Crystals of space group P4/mmm that contain platinum and their calculated elastic constant C33, degree of spin polarisation near the Fermi level and net spin moment per atom

Calculated values of elastic constant C33, degree of spin polarisation near the Fermi level and net spin moment per atom are given below for 9 crystals of space group P4/mmm that contain platinum. All were obtained with PBEsol using the unnamed plane-wave code.

| crystal | C33 (GPa) | degree of spin polarisation (%) | net moment per atom (μB) |
|---|---|---|---|
| MgTiPt2 | 247 | 0 | 0.1 |
| Ag2PtIr | 230 | 3 | 0.1 |
| Al2CoPt | 266 | 16 | 0.2 |
| FeNi6Pt | 321 | 62 | 0.9 |
| FePdPt2 | 308 | 38 | 1.1 |
| CoPt | 350 | 62 | 1.1 |
| Fe5Ni4Pt | 321 | 44 | 1.6 |
| Fe6AuPt | 243 | 60 | 2.0 |
| Mn4Co3Pt | 310 | 77 | 2.1 |

The highest elastic constant C33 in the table is found for CoPt (350 GPa), the lowest for Ag2PtIr (230 GPa). The elastic constant C33 is mostly higher where the degree of spin polarisation near the Fermi level is higher. An exception is formed by Fe6AuPt and Al2CoPt: the degree of spin polarisation near the Fermi level of Fe6AuPt (60 %) is higher than that of Al2CoPt (16 %), yet its elastic constant C33 (243 GPa) is lower than that of Al2CoPt (266 GPa).